**Computed maximum zone-centre phonon frequency without LO shift and minimum optical phonon frequency of crystals that contain nickel**

The following table reports calculated values of the maximum zone-centre phonon frequency without LO shift and minimum optical phonon frequency for 9 crystals that contain nickel, obtained at the PBE level in Quantum ESPRESSO. The column of mean atomic masses derives from the formulas and not from the calculations.

<table>
<tr><th>crystal</th><th>structure</th><th>mean atomic mass (u)</th><th>max. phonon at Γ, no LO shift (cm⁻¹)</th><th>min. optical phonon at Γ (cm⁻¹)</th></tr>
<tr><td>Ni2CN</td><td>P4/mmm</td><td>35.9</td><td>235.3</td><td>−382</td></tr>
<tr><td>CoNi2Cu</td><td>P4mm</td><td>60.0</td><td>280.9</td><td>140</td></tr>
<tr><td>LiNiIO6</td><td>P312</td><td>32.1</td><td>667.9</td><td>145</td></tr>
<tr><td>NiPtSi</td><td>half-Heusler</td><td>94.0</td><td>265.7</td><td>175</td></tr>
<tr><td>NiCu2</td><td>fluorite</td><td>61.9</td><td>255.5</td><td>177</td></tr>
<tr><td>HfNiGe</td><td>half-Heusler</td><td>103.3</td><td>236.6</td><td>189</td></tr>
<tr><td>ZrNiGe</td><td>half-Heusler</td><td>74.2</td><td>243.0</td><td>208</td></tr>
<tr><td>TiNiGe</td><td>half-Heusler</td><td>59.7</td><td>274.8</td><td>235</td></tr>
<tr><td>NiSi2</td><td>fluorite</td><td>38.3</td><td>312.6</td><td>297</td></tr>
</table>

The minimum optical phonon frequency spans the range from −382 cm⁻¹ for Ni2CN to 297 cm⁻¹ for NiSi2. Knowing the minimum optical phonon frequency of a crystal in this set says little about its mean atomic mass, since the two vary without any evident pattern. With almost matching minimum optical phonon frequencies of 175 cm⁻¹ and 177 cm⁻¹, NiPtSi and NiCu2 nonetheless differ distinctly in mean atomic mass (94.0 u versus 61.9 u). The minimum optical phonon frequency drops at each step through TiNiGe 235 cm⁻¹, ZrNiGe 208 cm⁻¹, HfNiGe 189 cm⁻¹, a series in which only one element moves down its group.

Following common practice, imaginary phonon frequencies are listed as negative numbers in the table, so any negative entry signals that the structure, as given, is not stable.